For 7 crystals that contain silver, the bulk modulus, maximum zone-centre phonon frequency without LO shift, mean nearest-neighbour distance and shear modulus were calculated with PBE using the unnamed plane-wave code, and the table gives the results.

| crystal | structure | bulk modulus (GPa) | max. phonon at Γ, no LO shift (cm⁻¹) | mean nearest-neighbour distance (Å) | shear modulus (GPa) |
|---|---|---|---|---|---|
| MgHfTlAg | F-43m | 78.98 | 195.4 | 3.010 | 31.09 |
| InAg3O2 | Pmma | 45.78 | 506.9 | 2.131 | 3.76 |
| LiZrNbAg | Pmm2 | 87.04 | 432.4 | 2.693 | 20.48 |
| AgBiO2 | R-3m | 87.13 | 521.0 | 2.159 | 19.72 |
| LiAgH2 | Pmn2_1 | 44.05 | 1227.9 | 1.864 | 22.16 |
| CuAgPd2 | C2/m | 140.18 | 210.8 | 2.709 | 47.20 |
| La2TlCdAg4 | P4/mmm | 59.44 | 129.7 | 3.137 | 10.88 |

In most pairs, the crystal with the larger mean nearest-neighbour distance has the lower maximum zone-centre phonon frequency without LO shift. AgBiO2 and InAg3O2 run against this tendency: AgBiO2 has the larger mean nearest-neighbour distance (2.159 Å against 2.131 Å), yet its maximum zone-centre phonon frequency without LO shift is higher, 521.0 cm⁻¹ against 506.9 cm⁻¹.